# Calculated minimum direct gaps of crystals that contain indium

The table below lists the minimum direct gaps of 14 crystals that contain indium, which we calculate with PBE0@PBE in GPAW. All structures come from a prior relaxation with r2SCAN+D3(BJ). Unlike the other values, the mean atomic mass follows directly from the formula.

| crystal | minimum direct gap (eV) | mean atomic mass (u) |
|---|---|---|
| In2Ge4O11 (P-1) | 3.6 | 41 |
| Ga4In2SeS5 (Cm) | 2.5 | 62 |
| GaInSeS (R3m) | 2.2 | 74 |
| InSe (P-6m2) | 1.7 | 97 |
| In2TeSe (Cm) | 1.4 | 109 |
| In3Se2S (Cm) | 1.8 | 89 |
| GaInS2 (P6_3mc) | 2.6 | 62 |
| In2TeSe (R3m) | 1.0 | 109 |
| In2TeSe (P3m1) | 1.4 | 109 |
| GaInSe2 (R3m) | 1.6 | 86 |
| AlIn3Se4 (P1) | 2.8 | 86 |
| In2SeS (P-6m2) | 1.9 | 85 |
| Ga2InTeSe2 (Cm) | 1.7 | 90 |
| GaIn5Te3Se3 (Cm) | 1.6 | 105 |

Crystals with a higher mean atomic mass mostly have a smaller minimum direct gap. One departure is seen for AlIn3Se4, whose mean atomic mass of 86 u is higher than the 74 u of GaInSeS, while its minimum direct gap of 2.8 eV is larger than the 2.2 eV of GaInSeS. On average, the minimum direct gap comes to 1.4 eV for the 5 crystals that contain tellurium and to 2.3 eV for the rest.